### Table: minimum direct gaps for crystals that contain selenium

In this table you will find 11 crystals that contain selenium. I computed their minimum direct gaps with LDA, running GPAW 26.7.0. For the structures I relied on a prior relaxation with r2SCAN, a separate method from the one behind these numbers. One column differs from the others: the mean atomic mass is given by the formula, not by the calculations.

```
crystal	structure	minimum direct gap (eV)	mean atomic mass (u)
K6ZnSe4	P6_3mc	1.5	56
LuAgSe2	P2_12_12_1	1.1	110
Ga2Se3	Cc	1.0	75
BaHgGeSe4	Ama2	1.2	104
Sn2SeS3	R-3m	0.6	69
AlGaAg2Se4	I-4	0.6	79
Zn3CdSeS3	Amm2	0.9	60
Pb6Te5Se	P2/m	0.5	163
ZrSe2	Pca2_1	0.7	83
Zn5Te4Se	Cm	0.9	92
Cs2Se	Pnma	1.6	115
```

Here mean atomic mass and minimum direct gap do not follow each other in any obvious way. The minimum direct gap ranges from 0.5 eV for Pb6Te5Se up to 1.6 eV for Cs2Se.